## Table of band gap, ionisation energy and surface energy for films with (110) faces that contain iodine

The table lists the calculated band gap, ionisation energy and surface energy of 14 films with (110) faces that contain iodine. All values were obtained with PBEsol in GPAW.

```
crystal           crystal structure    film  band gap (eV)  ionisation energy (eV)  surface energy (J/m²)
SrCaSbI(110)                 P4/mmm   9.9 Å           0.42                     3.5                    0.3
CuI(110)                zinc blende  18.9 Å           1.38                     4.6                    0.2
AgAsPI(110)                    Pmm2   5.5 Å           0.33                     4.8                    0.1
In2IBr(110)                    Amm2   9.8 Å           1.27                     4.9                    0.1
CsI(110)                  CsCl type   9.6 Å           3.37                     4.9                    0.1
RbI(110)                  CsCl type  15.4 Å           3.20                     5.0                    0.1
Cs3I2Br(110)                 P4/mmm  12.5 Å           3.64                     5.1                    0.1
AgI(110)                  rock salt   6.3 Å           0.30                     5.1                    0.3
PtI2(110)                    P2_1/c  10.3 Å           0.59                     5.4                    0.2
Cs2RbI3(110)                 I4/mmm  11.3 Å           3.91                     5.5                    0.1
Cs2NaScI6(110)                Fm-3m  16.8 Å           2.15                     5.8                    0.1
LiI(110)                  rock salt   8.5 Å           3.72                     5.8                    0.2
Na3Li3I2Cl4(110)               P2/m   6.9 Å           4.07                     6.1                    0.2
Li3ICl2(110)                 I4/mmm  13.7 Å           4.66                     6.2                    0.0
```

Of all entries, Li3ICl2(110) has the highest ionisation energy (6.2 eV) and SrCaSbI(110) the lowest ionisation energy (3.5 eV). The band gap and the ionisation energy tend to rise together: where the band gap is larger, the ionisation energy is mostly higher as well. Compared with AgI(110), CuI(110) has a larger band gap (1.38 eV against 0.30 eV) but an ionisation energy that is lower (4.6 eV against 5.1 eV). This pair runs against the tendency. Likewise, CsI(110) has a larger band gap than PtI2(110) (3.37 eV against 0.59 eV) and still shows a lower ionisation energy (4.9 eV against 5.4 eV). Splitting the table gives 3 crystals that contain lithium, with a mean ionisation energy of 6.0 eV. The other crystals average 5.0 eV.